We report here the change in volume per atom and distance to the site's neighbours of 7 point defects in crystals that contain silicon, each calculated with SCAN in VASP 6.6.1.

```
crystal     crystal structure                                           defect  change in volume (%)  mean distance to neighbours (Å)
Ni2PtIrSi4                 Pm  12.5% Pd, −1% biaxial strain in the (100) plane                  0.91                           2.6144
PdPtSi2                Pmc2_1                                           25% Ge                  2.41                           2.6384
PtSi                     Pnma                                           25% Cu                 −2.29                           2.6059
Si4Ge7Sn3                 R3m                                          14.3% C                 −7.53                           2.2674
WSi2                   I4/mmm                                           25% Bi                 18.70                           2.8242
Si7Sn                     R3m                                         14.3% Al                  2.79                           2.5145
Si                       Ia-3                                         6.25% Bi                  5.27                           2.7159
```

Of all entries, WSi2 with 25% Bi has the largest change in volume per atom (18.70 %) and Si4Ge7Sn3 with 14.3% C the smallest (−7.53 %). Crystals with a larger distance to the site's neighbours tend to have a larger change in volume per atom as well. For Ni2PtIrSi4 with 12.5% Pd and Si7Sn with 14.3% Al, the trend does not hold: the distance to the site's neighbours is 2.6144 Å for Ni2PtIrSi4 with 12.5% Pd and 2.5145 Å for Si7Sn with 14.3% Al, whereas the change in volume per atom is 0.91 % and 2.79 %, respectively, so the change in volume per atom of Ni2PtIrSi4 with 12.5% Pd is smaller.